This table holds calculated values of the volume per atom and maximum atomic spin moment for 11 crystals of space group P4/mmm. The calculations were done in VASP at the PBE level. The mean atomic mass follows from the formula and does not depend on the calculations.

| crystal | mean atomic mass (u) | volume per atom (Å³) | max. spin moment of an atom (μB) |
|---|---|---|---|
| LaYFe2O6 | 44 | 11.2 | 2.6 |
| Sr2VMnO6 | 38 | 11.5 | 2.9 |
| NbAl2Ni9 | 56 | 11.6 | 0.1 |
| Ni2CuIr | 93 | 12.2 | 0.5 |
| La2TiVO6 | 47 | 12.2 | 1.5 |
| MnNi5Ir6 | 125 | 12.8 | 1.2 |
| Ba2VSnO6 | 54 | 13.5 | 1.0 |
| FeCuPt2 | 127 | 14.0 | 3.2 |
| Zr5Co4Ni | 75 | 16.3 | 1.1 |
| Y4CrGa16Co2 | 71 | 17.9 | 1.5 |
| MnHg3 | 164 | 21.4 | 4.0 |

Crystals with a larger volume per atom mostly have a higher mean atomic mass as well, although this is a tendency rather than a strict rule. An exception appears with Y4CrGa16Co2 and MnNi5Ir6. The mean atomic mass of Y4CrGa16Co2 is lower (71 u, against 125 u for MnNi5Ir6), even though Y4CrGa16Co2 has the larger volume per atom (17.9 Å³, against 12.8 Å³). The 4 crystals that contain oxygen have a mean volume per atom of 12.1 Å³, while the others have a mean of 15.2 Å³. MnHg3 has the largest volume per atom of the table, 21.4 Å³. At the other end is LaYFe2O6, with 11.2 Å³.